VASP calculations at the PBEsol level gave the density of states near the Fermi level and work function of the 15 films with (10-10) faces listed here.

| crystal | crystal structure | film | DOS within 0.2 eV of the Fermi level (states/eV per atom) | work function (eV) |
|---|---|---|---|---|
| Ag3Au(10-10) | – | 10 Å, Au at the surface | 0.277 | 5.0 |
| Pd2As(10-10) | P-62m | 17.3 Å | 0.468 | 4.9 |
| Ni2Ge(10-10) | P6_3/mmc | 10.3 Å | 0.637 | 4.9 |
| MoN(10-10) | P6_3/mmc | 12.3 Å | 0.540 | 4.8 |
| LiCdCu2(10-10) | P6_3/mmc | 3.7 Å | 0.287 | 4.4 |
| TaNbN2(10-10) | – | 10 Å, N at the surface | 0.407 | 4.3 |
| CaGe2(10-10) | P6_3mc | 3.5 Å | 0.814 | 4.3 |
| Ti2NbN3(10-10) | P-3m1 | 5.2 Å | 0.613 | 4.1 |
| Ti2NbAl3(10-10) | P-3m1 | 15.6 Å | 0.790 | 4.1 |
| Zr2AlN(10-10) | P6_3/mmc | 8.4 Å | 0.710 | 3.9 |
| ScTe(10-10) | NiAs type | 7.0 Å | 0.683 | 3.8 |
| Ta2Nb4C3(10-10) | – | 8 Å, Ta at the surface | 0.939 | 3.7 |
| Zr2NbN3(10-10) | – | 8 Å, Nb at the surface | 0.397 | 3.6 |
| LuSc2N3(10-10) | P-3m1 | 11.2 Å | 0.241 | 3.6 |
| Zr2InC(10-10) | P6_3/mmc | 14.4 Å | 0.537 | 3.5 |

Ag3Au(10-10) has the largest work function in the table (5.0 eV), and Zr2InC(10-10) has the smallest (3.5 eV). There is no evident relation between density of states near the Fermi level and work function in these data. The 3 crystals that contain zirconium have a mean work function of 3.7 eV, the others one of 4.3 eV.